Crystals of space group I-4m2, longitudinal speed of sound, density and volume per atom

The table holds the longitudinal speed of sound, density and volume per atom of 20 crystals of space group I-4m2. All values are my own calculations with MACE-MPA-0, run in MACE.

\begin{tabular}{lrrr}
\hline
crystal & longitudinal speed of sound (km/s) & density (g/cm³) & volume per atom (Å³) \\
\hline
Si2C & 9.1 & 2.90 & 13.0 \\
TiNbCN & 9.0 & 6.64 & 10.4 \\
Sc5Al2N7 & 8.0 & 3.34 & 13.4 \\
YNbSiGeO8 & 7.8 & 4.75 & 12.0 \\
YTaSiGeO8 & 6.9 & 5.79 & 11.9 \\
ZrNiRuSi2 & 6.7 & 6.93 & 14.7 \\
Ti2Mo2CN & 6.4 & 6.64 & 13.1 \\
AlGa2P3 & 6.4 & 3.44 & 20.8 \\
B8Sb4AsP3 & 6.2 & 5.06 & 15.2 \\
Al5SbAs2P2 & 6.2 & 3.34 & 23.3 \\
VMnN & 5.3 & 6.72 & 9.9 \\
La2ZnMo3O10 & 5.1 & 5.99 & 13.7 \\
Al4GaSb2As3 & 5.0 & 4.18 & 25.7 \\
LaFePtSi2 & 4.9 & 8.53 & 17.4 \\
GaIn2AsP2 & 4.6 & 4.72 & 25.6 \\
Al3Ga4BiAs6 & 4.5 & 4.88 & 24.8 \\
In3As2P & 4.2 & 5.08 & 28.6 \\
In5SbAs4 & 3.7 & 5.34 & 31.0 \\
AlIn2Sb3 & 3.7 & 5.09 & 33.8 \\
SmFeNiSn2 & 3.4 & 8.11 & 20.6 \\
\hline
\end{tabular}

The longitudinal speed of sound ranges from 3.4 km/s for SmFeNiSn2 to 9.1 km/s for Si2C. On the whole, the longitudinal speed of sound is lower where the volume per atom is larger. Sc5Al2N7 does not fit this: its volume per atom is larger than that of VMnN (13.4 Å³ against 9.9 Å³), yet its longitudinal speed of sound is higher (8.0 km/s against 5.3 km/s). A similar volume per atom does not mean a similar longitudinal speed of sound here: AlGa2P3 has 20.8 Å³ and 6.4 km/s, SmFeNiSn2 has 20.6 Å³ and 3.4 km/s. Mean longitudinal speed of sound: 8.2 km/s over the 3 crystals that contain carbon, 5.4 km/s over the rest.